For 16 crystals that contain gallium, the density and volume per atom were computed at the MACE-MPA-0 level with MACE. The values are given in the table.

| crystal | structure | density (g/cm³) | volume per atom (Å³) |
|---|---|---|---|
| Ga4InSb4As | R3m | 5.308 | 29.9 |
| Ga2GeTe4 | I-4m2 | 6.095 | 28.1 |
| GaInS3 | R32 | 4.506 | 20.7 |
| Ga5As3N2 | C2 | 5.450 | 18.3 |
| GaCu2BS4 | I-42m | 4.200 | 16.6 |
| Ga3Co | P4_2/mnm | 7.110 | 15.7 |
| VGa2 | P6_422 | 7.005 | 15.0 |
| Al2Ga4PN5 | P3m1 | 4.726 | 12.7 |
| Al2GaInN4 | P3m1 | 5.030 | 12.2 |
| LaGaO3 | R-3c | 7.026 | 12.1 |
| GaNi5P | P4/mmm | 8.011 | 11.7 |
| AlGa5N6 | P3m1 | 5.521 | 11.5 |
| LiGaO2 | Pna2_1 | 4.003 | 11.3 |
| ScAl3Ga4O12 | P1 | 4.604 | 10.8 |
| Ga2Ge2O7 | Fd-3m | 6.033 | 9.9 |
| YAl6GaN8 | C2/m | 4.685 | 9.6 |

The density ranged from 4.003 g/cm³ for LiGaO2 to 8.011 g/cm³ for GaNi5P. No clear relation between the density and the volume per atom was found in this table. In all comparisons, density was taken as the mean atomic mass divided by the volume per atom. Multiplying this ratio, in u per Å³, by 1.6605 gave values in g/cm³. A close match in density between Ga2GeTe4 (6.095 g/cm³) and Ga2Ge2O7 (6.033 g/cm³) was not reflected in the volume per atom, which was 28.1 Å³ and 9.9 Å³, respectively.